### Results for crystals of two elements: degree of spin polarisation near the Fermi level, Fermi velocity and net spin moment per atom

Each of the 9 crystals of two elements in the table was calculated with LAK in VASP 6.6.1, and the table gives the resulting degree of spin polarisation near the Fermi level, Fermi velocity and net spin moment per atom. Structural relaxation was carried out in advance with PBEsol, and the values were calculated for those structures.

| crystal | structure | degree of spin polarisation (%) | mean Fermi velocity (×10⁵ m/s) | net moment per atom (μB) |
|---|---|---|---|---|
| TbH2 | fluorite | 92 | 0.542 | 2.0 |
| TiAu | WC type | 4 | 2.665 | 0.5 |
| HfCr | WC type | 26 | 3.427 | 1.2 |
| Fe3Sn | Fm-3m | 65 | 3.419 | 1.9 |
| GdPd | Cmcm | 10 | 4.885 | 3.8 |
| Ni2Pt | P-3m1 | 72 | 3.538 | 0.6 |
| MnGa | P4/mmm | 15 | 5.284 | 1.4 |
| HfV | WC type | 30 | 2.880 | 0.7 |
| Co3Rh | R-3m | 66 | 4.124 | 1.6 |

The net spin moment per atom ranges from 0.5 μB for TiAu to 3.8 μB for GdPd. No clear connection between Fermi velocity and net spin moment per atom can be seen among these crystals.